### A table of crystals that contain calcium with their mean nearest-neighbour distance, density and effective electron mass

This table holds calculated mean nearest-neighbour distance, density and effective electron mass for 12 crystals that contain calcium. The method was LAK, run in VASP.

| crystal | structure | mean nearest-neighbour distance (Å) | density (g/cm³) | electron mass (mₑ) |
|---|---|---|---|---|
| CaCO3 | R-3c | 1.5064 | 2.710 | 1.62 |
| CsCaH3 | cubic perovskite | 2.4948 | 2.987 | 0.47 |
| SrCa2AsBr3 | P4/mmm | 3.0231 | 3.560 | 0.44 |
| CsCaBr3 | cubic perovskite | 3.0867 | 3.698 | 0.35 |
| Rb2CaMgF6 | Fm-3m | 2.2180 | 3.812 | 0.48 |
| CaZrO3 | cubic perovskite | 2.2410 | 4.199 | 0.55 |
| Ca4PdO6 | R-3c | 2.1763 | 4.217 | 1.75 |
| SrCaZr2O6 | P4/mmm | 2.2452 | 4.689 | 0.54 |
| CaZnO2 | R-3m | 2.2589 | 4.769 | 0.33 |
| Ca2TiPbO6 | Fm-3m | 2.1452 | 5.353 | 0.37 |
| Ca2BiSbO6 | C2/m | 2.1006 | 5.928 | 0.57 |
| BaCaHf2O6 | P4/mmm | 2.2403 | 7.359 | 0.52 |

The effective electron mass ranges from 0.33 mₑ for CaZnO2 to 1.75 mₑ for Ca4PdO6. On the whole, a crystal with a larger effective electron mass has a smaller mean nearest-neighbour distance. This is a tendency, not a law. SrCaZr2O6 and Ca2TiPbO6 break the pattern. With 0.54 mₑ against 0.37 mₑ, SrCaZr2O6 has the larger effective electron mass. Its mean nearest-neighbour distance of 2.2452 Å is larger than the 2.1452 Å of Ca2TiPbO6.